Crystals of space group Pmn2_1 that contain nitrogen: formation energies

Calculations with PBE, carried out in Quantum ESPRESSO 7.5, provide the formation energies of the 15 crystals of space group Pmn2_1 that contain nitrogen listed in the table below. Unlike the other columns, the mean atomic mass is not calculated but is determined by the formula alone.

| crystal | formation energy (eV/atom) | mean atomic mass (u) |
|---|---|---|
| Li2AlCuN2 | -0.442 | 22 |
| ScAlN2 | -1.503 | 25 |
| Li2AlAgN2 | -0.399 | 29 |
| InAlN2 | -0.579 | 42 |
| FeCoN | 0.050 | 43 |
| Li2AlAuN2 | -0.397 | 44 |
| Nb2VN3 | -1.130 | 46 |
| ZrTiN | -1.248 | 51 |
| GaInN2 | -0.142 | 53 |
| Nb4CN3 | -1.008 | 53 |
| Ga2AsN | -0.115 | 57 |
| HfNF | -2.456 | 70 |
| In2AsN | 0.095 | 80 |
| HfTiN | -1.244 | 80 |
| ZrHfN | -1.253 | 95 |

The formation energy does not appear to follow the mean atomic mass in any consistent way across this set of crystals. The highest formation energy in the table belongs to In2AsN, at 0.095 eV/atom, while the lowest is that of HfNF, at -2.456 eV/atom. Replacing one element by the next member of its group, as in Li2AlCuN2 -0.442 eV/atom, Li2AlAgN2 -0.399 eV/atom, Li2AlAuN2 -0.397 eV/atom, raises the formation energy at each step.